## Minimum direct gaps across crystals of space group P6_3/mmc

For 14 crystals of space group P6_3/mmc, I give the minimum direct gaps below. These are calculated values, obtained with r2SCAN as implemented in GPAW. I used structures that had already been relaxed with PBE. The mean atomic mass needs no calculation. It is fixed by the formula.

```
crystal    mean atomic mass (u)  minimum direct gap (eV)
ScZn4InO7                 41.02                    1.655
ScN                       29.48                    1.580
Li3Sb                     35.65                    2.392
Rb3Bi                    116.35                    0.259
Na2S                      26.01                    2.375
CsMgCl3                   52.71                    5.902
Zn4GaInO7                 42.93                    1.382
K3P                       37.07                    0.633
Li3As                     23.94                    2.324
K3As                      48.05                    0.510
Li3Bi                     57.45                    1.398
KNbSe2                    72.49                    1.173
K3Bi                      81.57                    0.415
Li3P                      12.95                    2.563
```

The minimum direct gap is largest for CsMgCl3 and smallest for Rb3Bi, at 5.902 eV and 0.259 eV respectively. As a rule, the minimum direct gap is smaller where the mean atomic mass is higher, with some exceptions. CsMgCl3 and ScN do not fit the tendency. With 52.71 u against 29.48 u, CsMgCl3 has the higher mean atomic mass, while its minimum direct gap of 5.902 eV is larger than the 1.580 eV of ScN.